I ran rVV10 calculations in VASP for 8 selenium vacancies, and the table below gives the gap between filled and empty levels and defect formation energy that came out of them.

| crystal | crystal structure | defect | gap between filled and empty levels (eV) | defect formation energy (eV) |
|---|---|---|---|---|
| W3MoTeSe7 | Cm | Se vacancy (site 3 of 7), cell of 23 atoms | 0.497 | 3.0 |
| WMo3Te4Se4 | Imm2 | Se vacancy (next to 1 Mo and 2 W), cell of 23 atoms | 0.455 | 2.9 |
| WMoSe4 | Pmma | Se vacancy (next to 1 Mo and 2 W), cell of 23 atoms | 0.450 | 2.9 |
| SnSe | Pnma | Se vacancy, cell of 31 atoms | 0.355 | 2.1 |
| GeSnSe2 | Pmc2_1 | Se vacancy (next to 1 Ge and 2 Sn), cell of 31 atoms | 0.582 | 2.0 |
| Ge4TeSeS2 | Pm | Se vacancy, cell of 31 atoms | 0.445 | 1.9 |
| GeSb2Te2Se2 | R3m | Se vacancy (6-fold site), cell of 27 atoms | 0.058 | 1.7 |
| GeSb2Te3Se | R3m | Se vacancy, −1.5% biaxial strain in the (0001) plane, cell of 27 atoms | 0.124 | 1.5 |

The gap between filled and empty levels follows the defect formation energy fairly well, in the sense that crystals whose defect formation energy is higher mostly have a larger gap between filled and empty levels too. The Se vacancy in WMoSe4 and the Se vacancy in GeSnSe2 go against the trend. With a defect formation energy of 2.9 eV, the Se vacancy in WMoSe4 lies above the Se vacancy in GeSnSe2 at 2.0 eV, while its gap between filled and empty levels is smaller, at 0.450 eV against 0.582 eV. The Se vacancy in W3MoTeSe7 comes out with the highest defect formation energy in the table (3.0 eV), and the Se vacancy in GeSb2Te3Se with the lowest defect formation energy (1.5 eV). Averaged over the 3 crystals that contain molybdenum, the defect formation energy is 2.9 eV, compared with 1.8 eV for the rest.